Crystals of space group P-43m that contain nitrogen and their calculated lattice parameter a and formation energy

Below are calculated values of the lattice parameter a and formation energy for 7 crystals of space group P-43m that contain nitrogen, obtained with LDA in GPAW.

\begin{tabular}{lrr}
\hline
crystal & a (Å) & formation energy (eV/atom) \\
\hline
In4SbN3 & 5.3060 & 0.173 \\
Au4BrN & 5.0823 & 0.580 \\
Li4Zn4PN3 & 5.0193 & -0.405 \\
In3BN4 & 4.5792 & -0.225 \\
InB3N4 & 3.9617 & -0.522 \\
ScB3N4 & 3.9162 & -0.973 \\
AlB3N4 & 3.7926 & -1.286 \\
\hline
\end{tabular}

The lattice parameter a is largest for In4SbN3 (5.3060 Å) and smallest for AlB3N4 (3.7926 Å). The lattice parameter a and the formation energy broadly rise together: a larger lattice parameter a usually comes with a higher formation energy.

A counterexample is In4SbN3, whose lattice parameter a (5.3060 Å) is larger than that of Au4BrN (5.0823 Å) but whose formation energy (0.173 eV/atom) is lower than the value for Au4BrN (0.580 eV/atom). The mean lattice parameter a is 4.0624 Å among the 4 crystals that contain boron and 5.1359 Å among those that do not.